Calculated maximum atomic spin moment and maximum gap near the Fermi level of point defects in crystals that contain oxygen

Listed below are 10 point defects in crystals that contain oxygen with their maximum atomic spin moment and maximum gap near the Fermi level, as obtained from PBEsol calculations in CP2K 2026.2. Lattice parameters and atomic positions come from an earlier relaxation with r2SCAN.

| crystal | crystal structure | defect | max. spin moment of an atom (μB) | max. gap near the Fermi level (eV) |
|---|---|---|---|---|
| WO3 | P6/mmm | 11.1% Pt | 0.4 | 0.3 |
| TiO2 | P2_1/c | Ti vacancy, cell of 23 atoms | 0.9 | 1.5 |
| PbSb2O6 | P-31m | W-doped, cell of 54 atoms | 0.6 | 1.7 |
| MgV2O6 | C2/m | O vacancy (3-fold site), cell of 26 atoms | 1.7 | 2.2 |
| NaReO4 | I4_1/a | 6.25% N | 0.7 | 2.3 |
| HfGeO4 | I4_1/a | N-doped, cell of 24 atoms | 0.9 | 2.7 |
| YScO3 | P2_1/m | Y vacancy, cell of 29 atoms | 0.4 | 2.7 |
| Cs3NbO8 | I-42m | Cs vacancy (12-fold site), cell of 47 atoms | 0.1 | 2.7 |
| Na2PHO4 | P2_1 | N-doped, cell of 32 atoms | 0.9 | 3.1 |
| MgSiO3 | Cmcm | B-doped, cell of 60 atoms | 0.5 | 4.3 |

WO3 with 11.1% Pt has the smallest maximum gap near the Fermi level in the table, at 0.3 eV. The largest maximum gap near the Fermi level, 4.3 eV, is found for B-doped MgSiO3. A relation between maximum atomic spin moment and maximum gap near the Fermi level cannot be made out from these values.